## Calculated distance to the site's neighbours, change in volume per atom and maximum gap near the Fermi level for point defects in crystals that contain selenium

Let's start with the table. It holds the distance to the site's neighbours, change in volume per atom and maximum gap near the Fermi level of 7 point defects in crystals that contain selenium, all computed with PBE in Quantum ESPRESSO.

| crystal | crystal structure | defect | mean distance to neighbours (Å) | change in volume (%) | max. gap near the Fermi level (eV) |
|---|---|---|---|---|---|
| Pb2SeS | Pm | 12.5% As | 3.01 | -1.0 | 0.27 |
| InMo3Se3 | P6_3/m | Sb-doped, cell of 28 atoms | 2.89 | 2.2 | 0.38 |
| RuSe2 | Pnnm | 12.5% I | 2.67 | 5.5 | 0.30 |
| MgSe | rock salt | P-doped, cell of 54 atoms | 2.67 | -0.3 | 1.55 |
| Zn2SeS | R3m | Cl-doped, cell of 28 atoms | 2.63 | 2.0 | 1.41 |
| Zn5SeS4 | R3m | 20% Li | 2.54 | -0.1 | 1.68 |
| Zn8SeS7 | Pm | 12.5% Al | 2.33 | 2.2 | 1.65 |

In general, a larger distance to the site's neighbours comes with a smaller maximum gap near the Fermi level in this table, with some exceptions. Sb-doped InMo3Se3 and RuSe2 with 12.5% I go against the trend. Sb-doped InMo3Se3 has the larger distance to the site's neighbours of the two (2.89 Å versus 2.67 Å), but its maximum gap near the Fermi level of 0.38 eV is larger than the 0.30 eV we get for RuSe2 with 12.5% I. Averaged over the 3 crystals that contain zinc, the distance to the site's neighbours is 2.50 Å. Over the remaining crystals it is 2.81 Å.